Calculated with PBE in CP2K 2026.2, the electron affinity and ionisation energy of 7 films with (110) faces that contain arsenic are collected in the table below. Relaxation of the crystal structures had been carried out with PBEsol beforehand.

```
crystal         crystal structure                     film  electron affinity (eV)  ionisation energy (eV)
LiAsSe2(110)                 C2/m                   16.2 Å                     4.7                   4.993
Al5As2P3(110)                   –  10 Å, As at the surface                     4.7                   5.533
In3As2P(110)                    –   13 Å, P at the surface                     4.4                   4.974
In5As3P2(110)                   –   11 Å, P at the surface                     4.3                   5.018
InAs(110)                       –  13 Å, As at the surface                     4.2                   4.806
In3SbAs2(110)                   –  13 Å, Sb at the surface                     4.1                   4.434
In5Sb2As3(110)                  –  11 Å, Sb at the surface                     4.0                   4.434
```

By and large, ionisation energy increases along with electron affinity across these crystals. One exception: LiAsSe2(110) has the larger electron affinity (4.7 eV against 4.3 eV for In5As3P2(110)), yet its ionisation energy (4.993 eV) is lower than that of In5As3P2(110) (5.018 eV). Splitting the table, the 3 crystals that contain phosphorus average 5.175 eV in ionisation energy, while the remaining ones average 4.667 eV.